For this exercise we took 11 crystals of four elements and calculated their elastic constant C33, elastic constant C44 and Poisson's ratio with SevenNet-0, using SevenNet. The results are in the table.

| crystal | structure | C33 (GPa) | C44 (GPa) | Poisson's ratio |
|---|---|---|---|---|
| Sr2RuPbO6 | P4/mmm | 192.2 | 39.4 | 0.3188 |
| TaNbMoP3 | R3 | 374.8 | 94.9 | 0.3282 |
| TiTaSiC | R3m | 278.5 | 83.5 | 0.3300 |
| Zn7HgTe2S6 | P3m1 | 101.9 | 16.6 | 0.3507 |
| AlInCdO4 | R3m | 246.4 | 24.6 | 0.3895 |
| Co2Cu4PtRu | P4mm | 182.7 | 46.6 | 0.3909 |
| Hf2NiPtGe2 | R3m | 177.7 | 29.5 | 0.3989 |
| La2YScO6 | P-3m1 | 149.2 | 17.5 | 0.4167 |
| ZrNb2Mn8Al | P3m1 | 228.4 | 25.5 | 0.4239 |
| ZrVRuSi2 | I-4m2 | 270.4 | 52.4 | 0.4241 |
| LaIn2SiGe | I4mm | 72.5 | 1.6 | 0.4435 |

Looking down the elastic constant C33 column, we found the largest value for TaNbMoP3 (374.8 GPa) and the smallest for LaIn2SiGe (72.5 GPa). The elastic constant C44 and the elastic constant C33 tended to move together. Crystals whose elastic constant C44 was higher mostly had an elastic constant C33 that was higher. The trend did not hold for every pair. Co2Cu4PtRu had the higher elastic constant C44 (46.6 GPa against 24.6 GPa), yet its elastic constant C33 (182.7 GPa) was lower than that of AlInCdO4 (246.4 GPa).